# Calculated minimum optical phonon frequency, density and maximum zone-centre phonon frequency without LO shift of crystals that contain thallium

For 8 crystals that contain thallium, the minimum optical phonon frequency, density and maximum zone-centre phonon frequency without LO shift were calculated with PET-OMAD-S using UPET, and the values are given below.

| crystal | structure | min. optical phonon at Γ (cm⁻¹) | density (g/cm³) | max. phonon at Γ, no LO shift (cm⁻¹) |
|---|---|---|---|---|
| AlTlPN | R3m | -93.6 | 6.692 | 747.2 |
| RbTlO2 | R-3m | 71.1 | 8.039 | 408.8 |
| Na2ScTlCl6 | P4/mmm | -149.8 | 2.694 | 358.6 |
| AlTlSb2 | P-4m2 | 37.7 | 6.050 | 292.0 |
| TlCu2Se2 | I4/mmm | 38.0 | 8.080 | 194.8 |
| HfTlIrRu | F-43m | 136.3 | 16.745 | 178.0 |
| Tl2CdSnSb4 | Cm | 25.5 | 6.617 | 176.3 |
| TlBiSe2 | R-3m | 44.8 | 8.288 | 143.9 |

The density ranges from 2.694 g/cm³ for Na2ScTlCl6 to 16.745 g/cm³ for HfTlIrRu. Where the density is higher, the minimum optical phonon frequency is mostly higher too. One exception is given by AlTlPN, whose density (6.692 g/cm³) is higher than that of AlTlSb2 (6.050 g/cm³) while its minimum optical phonon frequency (-93.6 cm⁻¹) is lower than that of AlTlSb2 (37.7 cm⁻¹). The density is nearly the same for AlTlPN (6.692 g/cm³) and Tl2CdSnSb4 (6.617 g/cm³), but the minimum optical phonon frequency differs clearly: -93.6 cm⁻¹ against 25.5 cm⁻¹. Imaginary phonon frequencies are reported as negative values in the table below. Any structure for which such a value is found is not stable in the given form.